Calculations with PBEsol in ABINIT gave the formation energy and minimum direct gap of 12 crystals of two elements, which are listed here. The column of mean atomic mass follows from composition alone.

```
crystal	structure	formation energy (eV/atom)	mean atomic mass (u)	minimum direct gap (eV)
LiF	CsCl type	-2.6729	13	8.4
Al2O3	R-3c	-3.1211	20	6.0
AlN	rock salt	-1.4262	20	5.7
AlN	NiAs type	-1.2588	20	5.1
HfO2	Pca2_1	-3.6096	70	4.6
RbBr	rock salt	-1.8673	83	4.2
GeO2	P3_221	-1.6541	35	3.2
Al4C3	R-3m	-0.0922	21	1.9
Si5Ge3	P-4m2	0.0128	45	0.5
Ca2Ge	antifluorite	-0.6200	51	0.5
SiGe5	P3m1	0.0081	65	0.2
SiSn	P-6m2	0.1347	73	0.2
```

SiSn shows the highest formation energy, 0.1347 eV/atom, while HfO2 shows the lowest formation energy, -3.6096 eV/atom. In most cases, a larger minimum direct gap goes with a lower formation energy. The tendency does not hold for LiF and HfO2. The minimum direct gap of LiF is larger, 8.4 eV against 4.6 eV, but its formation energy, -2.6729 eV/atom, is higher than that of HfO2, -3.6096 eV/atom. The 3 crystals that contain oxygen have a mean formation energy of -2.7949 eV/atom, the others one of -0.8646 eV/atom.